Calculated defect formation energy and outward shift of the neighbours are given for 10 point defects in crystals that contain sulfur. The calculations were done with PBE in VASP.

| crystal | crystal structure | defect | defect formation energy (eV) | mean outward shift of neighbours (Å) |
|---|---|---|---|---|
| NiS | NiAs type | S-on-Ni antisite, cell of 36 atoms | 2.4 | 0.068 |
| BeSO4 | I-4 | O vacancy, cell of 29 atoms | 3.0 | 0.060 |
| WMo2Se4S2 | – | Mo vacancy (next to 4 S and 2 Se), sheet, cell of 26 atoms | 6.3 | 0.022 |
| SnPbTeS | R3m | S vacancy, cell of 27 atoms | 1.9 | -0.044 |
| SnS2 | – | Sn-on-S antisite, sheet, cell of 36 atoms | 0.8 | 0.143 |
| Al5AgS8 | F-43m | S vacancy (next to 4 Al), cell of 27 atoms | 3.4 | 0.032 |
| Zn5TeSeS3 | R3m | Se-on-S antisite (site 3 of 3), cell of 30 atoms | 0.1 | 0.089 |
| Zn5SeS4 | I-4 | Se-on-S antisite, cell of 30 atoms | 0.3 | 0.089 |
| Cd6Se5S | P3m1 | Cd vacancy (site 5 of 6), cell of 35 atoms | 3.5 | -0.123 |
| MgZnSeS | P3m1 | Mg vacancy (next to 1 S and 3 Se), cell of 47 atoms | 4.8 | -0.164 |

The defect formation energy and the outward shift of the neighbours tend to move in opposite directions. A higher defect formation energy is mostly found with a smaller outward shift of the neighbours. The O vacancy in BeSO4 is an exception. Its defect formation energy is higher than that of the S vacancy in SnPbTeS (3.0 eV against 1.9 eV). Yet its outward shift of the neighbours, 0.060 Å, is larger than that of the S vacancy in SnPbTeS, -0.044 Å. The defect formation energy ranges from 0.1 eV for the Se-on-S antisite in Zn5TeSeS3 to 6.3 eV for the Mo vacancy in WMo2Se4S2. The defects carry no charge. Energies are stated for exchange of atoms with the pure elements.